For 8 crystals of space group Cm that contain carbon, the table gives the volume per atom and formation energy that GPAW 26.7.0 yields at the PBEsol level.

| crystal | volume per atom (Å³) | formation energy (eV/atom) |
|---|---|---|
| Ge4SnC | 20.733 | 0.444 |
| GeSn6C | 27.636 | 0.381 |
| Si11GeSn2C2 | 18.728 | 0.324 |
| Si4GeSn2C | 20.684 | 0.281 |
| Si11Ge2SnC2 | 18.210 | 0.277 |
| Si3Ge3C | 18.015 | 0.223 |
| Si5SnC2 | 15.095 | 0.202 |
| ZrSi5Ge5C | 19.828 | 0.072 |

The formation energy reaches its maximum for Ge4SnC (0.444 eV/atom) and its minimum for ZrSi5Ge5C (0.072 eV/atom). Crystals with a larger volume per atom mostly have a higher formation energy as well. ZrSi5Ge5C and Si11Ge2SnC2 run against this tendency: ZrSi5Ge5C has the larger volume per atom of the two (19.828 Å³ against 18.210 Å³), yet its formation energy, 0.072 eV/atom, is lower than that of Si11Ge2SnC2, 0.277 eV/atom. Compare Ge4SnC and Si4GeSn2C: the volume per atom is almost equal (20.733 Å³, 20.684 Å³), whereas the formation energy differs clearly (0.444 eV/atom, 0.281 eV/atom).